# Band gap and ionisation energy of films with (11-20) faces

Each row of the table is one of 11 films with (11-20) faces, and the columns give the band gap and ionisation energy. These values were obtained by calculation with PBE in Quantum ESPRESSO.

| crystal | crystal structure | film | band gap (eV) | ionisation energy (eV) |
|---|---|---|---|---|
| Mg2PCl(11-20) | P3m1 | 7.9 Å | 1.53 | 5.0 |
| GaAlN2(11-20) | R3m | 7.9 Å | 1.81 | 5.6 |
| CdS(11-20) | – | 8 Å, S at the surface | 1.82 | 6.1 |
| Al5Ga3B2N10(11-20) | – | 8 Å, B at the surface | 2.11 | 5.3 |
| SiC3(11-20) | R3m | 5.7 Å | 0.50 | 5.1 |
| GaAl3N4(11-20) | R-3m | 7.3 Å | 0.21 | 4.6 |
| ZnBe3Te2S2(11-20) | R3m | 5.8 Å | 1.55 | 5.6 |
| GeTe(11-20) | R3m | 4.2 Å | 0.53 | 4.6 |
| ScInN2(11-20) | – | 7 Å, Sc at the surface | 1.28 | 3.8 |
| Cd5Se2S3(11-20) | R3m | 8.5 Å | 1.50 | 5.9 |
| AlInCu2O4(11-20) | P-3m1 | 6.2 Å | 0.47 | 4.7 |

Sort the rows by band gap and the ionisation energy mostly climbs along with it, so a larger band gap usually means a higher ionisation energy. Not every pair follows this rule. Al5Ga3B2N10(11-20) has a larger band gap than Cd5Se2S3(11-20) (2.11 eV against 1.50 eV), yet its ionisation energy is lower: 5.3 eV against 5.9 eV.